A table of density of states near the Fermi level and net spin moment per atom for crystals that contain tin

Here we have calculated the density of states near the Fermi level and net spin moment per atom for 7 crystals that contain tin, using PBE as the method and SIESTA as the program, and collected the results in a table. The mean atomic mass is listed only for comparison, since it can be found from the formula without any calculation.

```
crystal      structure  mean atomic mass (u)  DOS within 0.2 eV of the Fermi level (states/eV per atom)  net moment per atom (μB)
IrSnO4            Cmmm                 62.49                                                       0.46                       0.1
Co2Ag3PdSn2         Pm                 98.16                                                       0.75                       0.4
TaFeSn2O6       P4/mmm                 57.02                                                       0.24                       0.4
MnSnTe3             R3                111.29                                                       0.48                       0.6
Fe2SnPbO6       P4/mmm                 53.36                                                       0.36                       0.7
Fe3Mo3GeSn          Pm                 80.84                                                       0.63                       0.8
Fe6SnAs          P-6m2                 66.09                                                       0.58                       1.8
```

Reading down the column, we find that the density of states near the Fermi level is highest for Co2Ag3PdSn2, at 0.75 states/eV per atom, and lowest for TaFeSn2O6, at 0.24 states/eV per atom. There is a clear trend between the density of states near the Fermi level and the mean atomic mass. On the whole, the crystals with a higher density of states near the Fermi level also show a higher mean atomic mass. The comparison of Fe3Mo3GeSn with MnSnTe3 goes against the trend. Although Fe3Mo3GeSn has the higher density of states near the Fermi level of the two, 0.63 states/eV per atom rather than 0.48 states/eV per atom, its mean atomic mass is lower: 80.84 u against 111.29 u. The mean density of states near the Fermi level is 0.35 states/eV per atom for the 3 crystals that contain oxygen and 0.61 states/eV per atom for the crystals that remain.